Calculated values of the density and longitudinal speed of sound are presented for 9 crystals of space group I4/mmm. The calculations were carried out with SIESTA 5.4.2 at the WC level.

| crystal | density (g/cm³) | longitudinal speed of sound (km/s) |
|---|---|---|
| Sc2GaN3 | 5.168 | 8.784 |
| NbSi2 | 5.656 | 7.986 |
| Y2GaN3 | 6.055 | 7.074 |
| MoSi2 | 6.260 | 8.560 |
| BaCu2Se2 | 6.630 | 3.763 |
| Sn | 7.236 | 3.150 |
| BaAu2Se2 | 9.517 | 3.115 |
| Cu5Ag3 | 9.806 | 4.652 |
| WSi2 | 9.852 | 7.031 |

- In broad terms, the density tends to be lower where the longitudinal speed of sound is higher.
- One exception is WSi2 relative to Sn. The longitudinal speed of sound is 7.031 km/s for WSi2 and 3.150 km/s for Sn, but the density of WSi2, 9.852 g/cm³, is higher than the 7.236 g/cm³ of Sn.
- Y2GaN3 and WSi2 have nearly the same longitudinal speed of sound (7.074 km/s and 7.031 km/s) but clearly different values of the density (6.055 g/cm³ and 9.852 g/cm³).
- Of the crystals considered, WSi2 has the highest density, at 9.852 g/cm³, whereas Sc2GaN3 has the lowest, at 5.168 g/cm³.